### Density and mean nearest-neighbour distance for a set of crystals of space group Cm that contain nitrogen

For 11 crystals of space group Cm that contain nitrogen, the table shows the density and mean nearest-neighbour distance. These were obtained from PET-MAD-S 1.6 calculations in UPET 0.3.1. The mean atomic mass follows directly from the formula. No calculation is needed for it.

\begin{tabular}{lrrr}
\hline
crystal & mean atomic mass (u) & density (g/cm³) & mean nearest-neighbour distance (Å) \\
\hline
AlW3Mo2N6 & 71.2 & 11.96 & 2.09 \\
Hf2NbVN4 & 69.6 & 10.66 & 2.14 \\
ZrHf2TiN4 & 69.0 & 10.15 & 2.21 \\
Ta2Nb2N5 & 68.6 & 10.14 & 2.10 \\
Zr3Hf3N4O6 & 60.1 & 7.06 & 2.08 \\
In5BN6 & 55.7 & 6.70 & 1.95 \\
GaInN2 & 53.1 & 6.59 & 2.00 \\
ScAlGaInN4 & 39.1 & 6.29 & 2.13 \\
AlGaIn3Sb3N2 & 83.4 & 6.03 & 2.26 \\
Al5InAs2N4 & 38.0 & 4.31 & 2.03 \\
AlGaPN & 35.4 & 3.92 & 2.06 \\
\hline
\end{tabular}

As a tendency, the mean atomic mass is higher in crystals whose mean nearest-neighbour distance is larger. This does not hold for every pair. The tendency fails for ScAlGaInN4 and Zr3Hf3N4O6. Of the two, ScAlGaInN4 has the larger mean nearest-neighbour distance, with 2.13 Å against 2.08 Å. But the mean atomic mass of ScAlGaInN4 is lower: 39.1 u against 60.1 u. The mean nearest-neighbour distance ranges from 1.95 Å for In5BN6 to 2.26 Å for AlGaIn3Sb3N2. Hf2NbVN4 and ScAlGaInN4 are close in mean nearest-neighbour distance (2.14 Å, 2.13 Å). They differ clearly in mean atomic mass (69.6 u, 39.1 u).